The table contains 6 tungsten vacancies. For each crystal it shows the maximum shift of a host atom and defect formation energy, calculated with r2SCAN in VASP 6.6.1.

\begin{tabular}{lrrrr}
\hline
crystal & crystal structure & defect & max. shift of a host atom (Å) & defect formation energy (eV) \\
\hline
Nb2W3 & I4/mmm & W vacancy (next to 8 W), cell of 24 atoms & 0.043 & 4.78 \\
NbW4 & I4/mmm & W vacancy (next to 8 W), cell of 24 atoms & 0.043 & 4.45 \\
TaNbW5Mo & R3m & W vacancy (next to 1 Mo, 1 Nb, 3 Ta and 9 W), cell of 31 atoms & 0.088 & 3.75 \\
W2MoN3 & Amm2 & W vacancy (site 2 of 2), cell of 29 atoms & 0.108 & -2.72 \\
WMo2Si6 & C222 & W vacancy, cell of 35 atoms & 0.122 & 2.72 \\
TaWO4 & Cmmm & W vacancy, cell of 23 atoms & 0.256 & 0.26 \\
\hline
\end{tabular}

Crystals with a larger maximum shift of a host atom mostly have a lower defect formation energy. This is a tendency, not a strict rule. The W vacancy in WMo2Si6 and the W vacancy in W2MoN3 do not follow this tendency. The W vacancy in WMo2Si6 has the larger maximum shift of a host atom (0.122 Å against 0.108 Å), but its defect formation energy is higher (2.72 eV against −2.72 eV). The W vacancy in Nb2W3 has the highest defect formation energy, 4.78 eV. The W vacancy in W2MoN3 has the lowest, −2.72 eV. All defects here carry no charge. Their energies refer to atoms exchanged with the pure elements.